For this table we calculated the densities of states near the Fermi level of 11 crystals of three elements, using OFR2 as implemented in VASP 6.6.1. We started from structures that had been relaxed with PBEsol. No calculation was needed for the mean atomic mass, because it is set by the formula of each crystal.

<table>
<tr><th>crystal</th><th>structure</th><th>DOS within 0.2 eV of the Fermi level (states/eV per atom)</th><th>mean atomic mass (u)</th></tr>
<tr><td>Ta3Nb2N5</td><td>P-6m2</td><td>0.06</td><td>79.9</td></tr>
<tr><td>Ti2Ta3N5</td><td>P-6m2</td><td>0.30</td><td>70.9</td></tr>
<tr><td>Cr2CoSe4</td><td>C2/m</td><td>0.32</td><td>68.4</td></tr>
<tr><td>Ta3W2N5</td><td>P-6m2</td><td>0.36</td><td>98.1</td></tr>
<tr><td>TiMoN2</td><td>Pnnm</td><td>0.39</td><td>43.0</td></tr>
<tr><td>Cu3BiSe4</td><td>C2/m</td><td>0.41</td><td>89.4</td></tr>
<tr><td>HfMoN2</td><td>Pnnm</td><td>0.42</td><td>75.6</td></tr>
<tr><td>NbMoN2</td><td>Pnnm</td><td>0.45</td><td>54.2</td></tr>
<tr><td>AuSnBi</td><td>P3m1</td><td>0.48</td><td>174.9</td></tr>
<tr><td>Mn4Co3Pt</td><td>P4/mmm</td><td>0.65</td><td>74.0</td></tr>
<tr><td>Co2NiPt</td><td>P4/mmm</td><td>0.86</td><td>92.9</td></tr>
</table>

The highest density of states near the Fermi level in this set belongs to Co2NiPt (0.86 states/eV per atom). The lowest belongs to Ta3Nb2N5 (0.06 states/eV per atom). The density of states near the Fermi level does not follow the mean atomic mass in any obvious pattern within this set. Grouping the rows helps here: the crystals that contain tantalum, 3 in all, have a mean density of states near the Fermi level of 0.24 states/eV per atom, and the others have a mean of 0.50 states/eV per atom.